Crystals that contain tin: effective electron mass, density and band gap

For 11 crystals that contain tin, the effective electron mass, density and band gap were calculated with PBE, using VASP, and are given in the following table.

| crystal | structure | electron mass (mₑ) | density (g/cm³) | band gap (eV) |
|---|---|---|---|---|
| Ti3SnO8 | R-3 | 1.56 | 5.286 | 1.6 |
| ZrTi2SnO8 | Imm2 | 0.78 | 5.090 | 1.8 |
| Hf2SiSnO8 | Pmmm | 0.38 | 7.521 | 1.8 |
| Ba3Hf2SnO9 | P4/mmm | 0.42 | 7.729 | 2.3 |
| MgSnTeSe | P3m1 | 0.22 | 4.198 | 0.3 |
| LiLaSn2O6 | I-42m | 0.30 | 6.089 | 1.9 |
| KLaSn2O6 | Amm2 | 0.19 | 6.118 | 1.1 |
| SnSeS | I2_12_12_1 | 0.33 | 3.883 | 1.6 |
| Zr3Sn3N8 | R3 | 0.29 | 5.542 | 1.0 |
| Si5SnC6 | P31m | 0.40 | 4.048 | 2.5 |
| ZrHfSn2S8 | C2/m | 0.20 | 4.358 | 0.3 |

The effective electron mass ranges from 0.19 mₑ for KLaSn2O6 to 1.56 mₑ for Ti3SnO8. Crystals with a larger effective electron mass tend to have a larger band gap as well. An exception is Ti3SnO8 compared with LiLaSn2O6. Although Ti3SnO8 has the larger effective electron mass, 1.56 mₑ against 0.30 mₑ, its band gap of 1.6 eV is smaller than the 1.9 eV of LiLaSn2O6. Calculations of this kind do not establish whether all of these crystals can be made. Some of them exist only on paper.